## Results for crystals of space group I-4m2 (mean nearest-neighbour distance, density and formation energy)

What follows are calculated mean nearest-neighbour distance, density and formation energy for 10 crystals of space group I-4m2. I did the calculations in CP2K at the PBE level. The mean atomic mass I list is simply worked out from the formula of each crystal.

| crystal | mean nearest-neighbour distance (Å) | density (g/cm³) | formation energy (eV/atom) | mean atomic mass (u) |
|---|---|---|---|---|
| ZrSi4Ge5 | 2.4561 | 4.0 | 0.1575 | 57 |
| Al2InN3 | 1.9623 | 4.7 | -0.8656 | 35 |
| Sc2GeSe4 | 2.6888 | 4.7 | -1.2230 | 68 |
| In3AsP2 | 2.6097 | 4.8 | -0.2480 | 80 |
| AlGa4Sb5 | 2.6985 | 5.0 | -0.1726 | 91 |
| In3SbAs2 | 2.7334 | 5.3 | -0.1880 | 103 |
| Zn3Cd2O5 | 2.0760 | 5.9 | -1.2323 | 50 |
| In3SbN2 | 2.3478 | 6.2 | 0.2465 | 82 |
| ZrHfO4 | 2.0670 | 6.5 | -3.5046 | 56 |
| TaAl2Ru | 2.7830 | 9.1 | -0.3381 | 84 |

TaAl2Ru comes out on top in mean nearest-neighbour distance at 2.7830 Å, while Al2InN3 sits at the bottom with 1.9623 Å. As far as I can see, mean nearest-neighbour distance and mean atomic mass tend to rise together here. An exception I noticed is Sc2GeSe4: its mean nearest-neighbour distance of 2.6888 Å is above the 2.3478 Å of In3SbN2, but its mean atomic mass, 68 u, is lower than the 82 u I get for In3SbN2.